## Results for films with (010) faces that contain arsenic: surface energy and mean nearest-neighbour distance

The following table holds the surface energy and mean nearest-neighbour distance of 13 films with (010) faces that contain arsenic. All values come from calculations with PET-OMAD-S in UPET.

| crystal | crystal structure | film | surface energy (J/m²) | mean nearest-neighbour distance (Å) |
|---|---|---|---|---|
| Al2GaAs2P(010) | Imm2 | 12.0 Å | 0.800 | 2.388 |
| Al3GaIn2As3P3(010) | Cm | 12.1 Å | 0.756 | 2.403 |
| Ga2AsP(010) | Cm | 5.9 Å | 0.714 | 2.355 |
| Ga4InAs2P3(010) | Cm | 7.9 Å | 0.708 | 2.377 |
| Ga3SbAs2(010) | Imm2 | 12.3 Å | 0.648 | 2.483 |
| CuGe2As3(010) | Cc | 11.9 Å | 0.636 | 2.362 |
| Ga4SbAs2P(010) | Cm | 10.3 Å | 0.617 | 2.415 |
| In4SbAsP2(010) | Cm | 6.6 Å | 0.571 | 2.583 |
| AlGa3InAs5(010) | Cm | 4.1 Å | 0.550 | 2.431 |
| AlGa4SbAs4(010) | Cm | 4.1 Å | 0.543 | 2.431 |
| AlGaIn4As6(010) | Cm | 12.6 Å | 0.535 | 2.524 |
| Ga3Sb2As(010) | Imm2 | 12.9 Å | 0.506 | 2.517 |
| Ga2In2SbAs3(010) | Cm | 4.2 Å | 0.440 | 2.494 |

- The surface energy is highest for Al2GaAs2P(010), at 0.800 J/m², and lowest for Ga2In2SbAs3(010), at 0.440 J/m².
- The table shows a tendency for the surface energy to decrease as the mean nearest-neighbour distance increases.
- Al3GaIn2As3P3(010) departs from this tendency. Its mean nearest-neighbour distance is larger than that of CuGe2As3(010) (2.403 Å against 2.362 Å), but its surface energy is higher (0.756 J/m² against 0.636 J/m²).
- In4SbAsP2(010) and Ga2In2SbAs3(010) also depart from the tendency. In4SbAsP2(010) has the larger mean nearest-neighbour distance of the two, at 2.583 Å against 2.494 Å, yet its surface energy of 0.571 J/m² is higher than the 0.440 J/m² of Ga2In2SbAs3(010).